We calculate the maximum atomic spin moment, volume per atom and formation energy of 15 crystals of space group C2/m that contain arsenic with PBE, using VASP 6.6.1, and collect the results in the table below. We take the mean atomic mass directly from the formula, not from the calculations.

```
crystal        mean atomic mass (u)  max. spin moment of an atom (μB)  volume per atom (Å³)  formation energy (eV/atom)
Mn5Cu4As4                     63.74                              3.31                 14.08                       −0.02
BaFeCu9As4                    70.99                              2.46                 15.85                       −0.13
Fe4Ni8As5                     62.80                              2.29                 12.45                       −0.14
VMn3As3                       62.93                              3.10                 14.96                       −0.23
FeNiAs6                       70.51                              0.00                 17.93                       −0.24
V2As2P                        56.54                              0.00                 15.90                       −0.42
KBa2Fe6As6                    73.22                              1.72                 20.32                       −0.48
SrCa2Fe6As6                   63.49                              0.00                 17.11                       −0.53
Sr2Fe2As3                     73.10                              2.42                 23.06                       −0.60
Sr2Co2As3                     73.98                              0.06                 21.91                       −0.63
Ti6CoAs4                      58.71                              0.00                 15.67                       −0.85
La3Ni2Pd5As4                  97.56                              0.00                 18.59                       −0.86
Ni2PbAs2H2O10                 37.44                              0.78                 11.58                       −1.05
Fe2PbAs2H2O10                 37.10                              3.86                 12.05                       −1.18
MnSnAs2O8                     37.62                              4.43                 13.57                       −1.34
```

In most cases a larger volume per atom comes with a higher mean atomic mass. A comparison of V2As2P and Mn5Cu4As4 runs against this tendency. V2As2P has the larger volume per atom of the two (15.90 Å³ against 14.08 Å³), while its mean atomic mass (56.54 u) is lower than that of Mn5Cu4As4 (63.74 u). The mean volume per atom is 20.69 Å³ among the 3 crystals that contain strontium and 15.25 Å³ among the others.

Volumes from PBE tend to be slightly larger than measured values, so the densities are slightly too low.